# Computed volume per atom, formation energy and net spin moment per atom across crystals that contain iron

This table covers 7 crystals that contain iron. It shows volume per atom, formation energy and net spin moment per atom. Each value is a PBE result from VASP.

```
crystal             volume per atom (Å³)  formation energy (eV/atom)  net moment per atom (μB)
V2Ga2FeNi3 (Pn-3m)                  12.2                       -0.27                      0.00
Cr9FeB6 (I4/m)                       9.1                       -0.41                      0.08
NbFeS4 (Cmmm)                       18.1                       -0.55                      0.00
V3Fe2Ir (Pmma)                      12.5                       -0.23                      0.00
Fe4Pt (R-3m)                        12.8                       -0.07                      2.27
FeNiIr2C2 (P-62m)                   10.6                        0.58                      0.49
HfFeP (Pnma)                        13.6                       -1.05                      0.00
```

At the top of the range is FeNiIr2C2, with the highest formation energy: 0.58 eV/atom. At the bottom is HfFeP, with -1.05 eV/atom. As a rule, a higher formation energy goes with a larger net spin moment per atom. Some crystals may not follow it. Take V3Fe2Ir and Cr9FeB6. V3Fe2Ir has the higher formation energy, -0.23 eV/atom against -0.41 eV/atom. But its net spin moment per atom is smaller, 0.00 μB against 0.08 μB.